# Computed substitution energy and density of states near the Fermi level of aluminium-doped crystals

For 9 aluminium-doped crystals, the substitution energy and density of states near the Fermi level were computed at the PBE level with VASP. The values are given in the table.

| crystal | crystal structure | defect | substitution energy (eV) | DOS within 0.4 eV of the Fermi level (states/eV per atom) |
|---|---|---|---|---|
| TaW3Si8 | I4/mmm | Al-doped, cell of 24 atoms | 0.208 | 0.3 |
| Si3Sn | C2/m | Al-doped, cell of 32 atoms | -0.507 | 0.1 |
| W3Si4Ge2 | C2/m | Al-doped, cell of 27 atoms | 0.008 | 0.2 |
| SiGe2Sn | P3m1 | Al-doped, cell of 36 atoms | -0.282 | 0.1 |
| SiGe4C | P3m1 | Al-doped, cell of 24 atoms | 0.352 | 0.1 |
| VN | NiAs type | Al-doped, cell of 36 atoms | 1.118 | 0.6 |
| CoPtSi4 | R-3m | Al-doped, cell of 24 atoms | 3.183 | 0.3 |
| GaInPt | half-Heusler | Al-doped, cell of 24 atoms | -0.361 | 0.4 |
| Ru | fcc | Al-doped, cell of 27 atoms | -0.966 | 1.1 |

The calculations placed Al-doped CoPtSi4 at the top of the range in substitution energy, with 3.183 eV, and Al-doped Ru at the bottom, with -0.966 eV. The substitution energy and the density of states near the Fermi level did not follow each other in any evident way. The defects considered carried no charge, and their energies were given relative to the pure elements with which atoms were exchanged.